**Calculated density, volume per atom and band gap for crystals of space group Cm**

Take 9 crystals of space group Cm. Their density, volume per atom and band gap were worked out with r2SCAN+D3(BJ) in VASP, and that is what the table shows. Unlike the other columns, the mean atomic mass follows from the formula alone.

```json
[
  {"crystal": "WMo2Se6", "density (g/cm³)": 7.6, "volume per atom (Å³)": 20.5, "band gap (eV)": 1.03, "mean atomic mass (u)": 94.4},
  {"crystal": "GaB4As2N3", "density (g/cm³)": 3.7, "volume per atom (Å³)": 13.5, "band gap (eV)": 0.97, "mean atomic mass (u)": 30.5},
  {"crystal": "AlB4As2N3", "density (g/cm³)": 3.3, "volume per atom (Å³)": 13.3, "band gap (eV)": 0.94, "mean atomic mass (u)": 26.2},
  {"crystal": "Bi2Sb2Se3S3", "density (g/cm³)": 6.2, "volume per atom (Å³)": 26.5, "band gap (eV)": 0.44, "mean atomic mass (u)": 99.5},
  {"crystal": "InB4As2N3", "density (g/cm³)": 4.2, "volume per atom (Å³)": 13.9, "band gap (eV)": 0.44, "mean atomic mass (u)": 35.0},
  {"crystal": "BiP5", "density (g/cm³)": 4.7, "volume per atom (Å³)": 21.6, "band gap (eV)": 0.32, "mean atomic mass (u)": 60.6},
  {"crystal": "HfPt2TeSe2S3", "density (g/cm³)": 7.8, "volume per atom (Å³)": 22.4, "band gap (eV)": 0.00, "mean atomic mass (u)": 105.6},
  {"crystal": "ZrHf2Te3Se2S", "density (g/cm³)": 6.8, "volume per atom (Å³)": 27.9, "band gap (eV)": 0.00, "mean atomic mass (u)": 113.4},
  {"crystal": "NbAsS4", "density (g/cm³)": 3.9, "volume per atom (Å³)": 20.9, "band gap (eV)": 0.00, "mean atomic mass (u)": 49.3}
]
```

Looking across the table, a larger volume per atom tends to come with a smaller band gap. Compare Bi2Sb2Se3S3 with NbAsS4. The volume per atom is larger for Bi2Sb2Se3S3 (26.5 Å³ against 20.9 Å³), but the band gap of Bi2Sb2Se3S3 is larger (0.44 eV against 0.00 eV). Likewise, if you compare WMo2Se6 with AlB4As2N3, you find that the volume per atom of WMo2Se6 is larger, at 20.5 Å³ versus 13.3 Å³, but the band gap of WMo2Se6 (1.03 eV) is larger than that of AlB4As2N3 (0.94 eV). WMo2Se6 and NbAsS4 have nearly the same volume per atom, 20.5 Å³ and 20.9 Å³, yet their band gaps are clearly apart, at 1.03 eV and 0.00 eV.